**Calculated band gap and effective electron mass for crystals that contain potassium**

For 12 crystals that contain potassium we calculated the band gap and effective electron mass with PBE in FLEUR, and the table collects the results. One thing to keep in mind is that the structures were relaxed with r2SCAN before these calculations were done. The mean atomic mass is just the formula's atomic masses averaged, so it is not an output of the calculations.

| crystal | structure | band gap (eV) | mean atomic mass (u) | electron mass (mₑ) |
|---|---|---|---|---|
| KTlAg6Se4 | Cm | 0.4 | 100.55 | 0.234 |
| KI | CsCl type | 3.3 | 83.00 | 0.296 |
| KAgBr2 | P-3m1 | 2.3 | 76.69 | 0.304 |
| K2Te | antifluorite | 2.2 | 68.60 | 0.302 |
| K3Sb | P6_3/mmc | 0.4 | 59.76 | 0.113 |
| K3Sb | Fm-3m | 0.8 | 59.76 | 0.118 |
| KBr | rock salt | 4.4 | 59.50 | 0.383 |
| KCl | rock salt | 5.2 | 37.27 | 0.448 |
| K2S | antifluorite | 2.4 | 36.75 | 0.363 |
| RbKH2 | P4/mmm | 2.8 | 31.65 | 0.522 |
| KF | rock salt | 6.3 | 29.05 | 0.544 |
| K3NaH4 | Pmmm | 2.9 | 18.04 | 0.507 |

Here is a nice series: KF 6.3 eV, KCl 5.2 eV, KBr 4.4 eV. One element moves down its group, and the band gap shrinks with each step. In general, a larger band gap comes with a larger effective electron mass in this table, with some exceptions. KI and K2S go against the trend. KI has the larger band gap of the two (3.3 eV versus 2.4 eV), but its effective electron mass of 0.296 mₑ is smaller than the 0.363 mₑ we get for K2S.